### Table of band gap, electron affinity, surface energy and ionisation energy: films that contain magnesium

For 14 films that contain magnesium, the table shows band gap, electron affinity, surface energy and ionisation energy. These are results of r2SCAN calculations run in the unnamed plane-wave code.

```
crystal            crystal structure    film  band gap (eV)  electron affinity (eV)  surface energy (J/m²)  ionisation energy (eV)
MgSn2Pb2Se5(010)                Imm2  12.0 Å            1.0                   3.405                   0.12                   4.378
Mg2Zn4Te3S3(010)                  Cm  12.4 Å            2.3                   3.446                   0.17                   5.721
Mg2CdHgTe4(11-20)               P3m1   6.9 Å            2.2                   3.514                   0.28                   5.688
Mg2Zn2CdTe5(010)                Imm2   8.9 Å            2.4                   3.311                   0.32                   5.704
MgTe(11-20)                NiAs type  12.5 Å            2.1                   3.821                   0.33                   5.954
MgAg2GeTe4(100)                I-42m  12.7 Å            0.5                   5.198                   0.43                   5.670
MgZn2Cd3O6(10-10)               P31m  15.2 Å            1.1                   4.681                   0.78                   5.820
Li2MgZrO4(100)                 I-4m2   8.4 Å            4.4                   1.165                   1.00                   5.525
Mg2ZnSi3N6(010)                   Cm  13.8 Å            1.6                   3.004                   1.08                   4.572
Mg2InCuS4(100)                 I-42m  11.2 Å            1.5                   3.623                   1.24                   5.146
MgGaInO4(11-20)                  R3m   6.7 Å            2.3                   3.942                   1.32                   6.281
MgZnO2(11-20)                   P3m1   4.9 Å            2.7                   3.089                   1.38                   5.830
ScAlMgO4(11-20)                  R3m   8.2 Å            4.3                   1.582                   1.42                   5.878
MgSc2GeO6(010)                P2_1/c   8.0 Å            3.5                   3.043                   1.63                   6.580
```

Li2MgZrO4(100) has the largest band gap in the table, at 4.4 eV, and MgAg2GeTe4(100) the smallest, at 0.5 eV. A larger band gap tends to go with a smaller electron affinity, though not in every case. MgGaInO4(11-20) goes against this. Its band gap is larger than that of MgSn2Pb2Se5(010) (2.3 eV against 1.0 eV), yet its electron affinity is larger (3.942 eV against 3.405 eV).